The table lists the elastic constant C12, formation energy, elastic constant C33 and minimum optical phonon frequency of 9 crystals that contain chlorine. All values were calculated with PBE+D3(BJ) in SIESTA.

```
crystal    structure  C12 (GPa)  formation energy (eV/atom)  C33 (GPa)  min. optical phonon at Γ (cm⁻¹)
Mg2AsCl         P3m1         37                     -1.1388      95.04                            85.82
KPb2PCl2       P-6m2         27                     -1.0771      68.14                            42.17
LiAgCl2         R-3m         27                     -1.3175      67.03                            88.31
KSr2AsCl2      P-6m2         25                     -1.9306      58.29                            50.10
Rb3BrCl2       P-6m2         14                     -2.1785      34.33                            45.65
Mg2BiCl          R3m         37                     -0.6269      31.30                            75.01
RbLaCl4         R-3m         24                     -2.5519      29.97                            47.25
Cs3BrCl2       P-6m2         12                     -2.2589      29.74                            34.85
Mg2AsCl          R3m         39                     -0.8457      22.08                            61.30
```

In most pairs of crystals, the one with the higher minimum optical phonon frequency also had the higher elastic constant C12. Not every pair followed it. LiAgCl2 had a higher minimum optical phonon frequency than Mg2AsCl (R3m) (88.31 cm⁻¹ against 61.30 cm⁻¹), but an elastic constant C12 of 27 GPa, which was lower than the 39 GPa of Mg2AsCl (R3m).